### Results for crystals that contain silver: band gap and refractive index at 193 nm

Entries: 11 crystals that contain silver. Columns: band gap and refractive index at 193 nm, as calculated with r2SCAN in VASP 6.6.1.

| crystal | structure | band gap (eV) | refractive index at 193 nm |
|---|---|---|---|
| Ag4TeS5 | I4/m | 0.00 | 1.460 |
| Ag4TeSe3S2 | Cm | 0.00 | 1.267 |
| AlAgS2 | Amm2 | 0.29 | 2.461 |
| Ga2InAgS4 | I4/m | 0.42 | 2.018 |
| Ga4InAg3S8 | P4/m | 0.51 | 2.092 |
| ZnCuAgSiSe4 | I-4 | 0.71 | 2.289 |
| CaAg2SiS4 | I222 | 0.91 | 2.247 |
| Ca2AgAu3Si2S8 | P2 | 1.34 | 2.185 |
| AlAgSe2 | I-42d | 1.78 | 2.488 |
| Mg2InAgS4 | I-42m | 2.22 | 2.639 |
| AlAg2BS4 | I-4 | 2.56 | 2.400 |

The refractive index at 193 nm spans 1.267 (Ag4TeSe3S2) to 2.639 (Mg2InAgS4). The band gap and the refractive index at 193 nm tend to rise together, with some exceptions. The comparison between Ca2AgAu3Si2S8 and AlAgS2 breaks the pattern. The band gap is 1.34 eV for Ca2AgAu3Si2S8 and 0.29 eV for AlAgS2, but the refractive index at 193 nm of Ca2AgAu3Si2S8, 2.185, is lower than the 2.461 found for AlAgS2.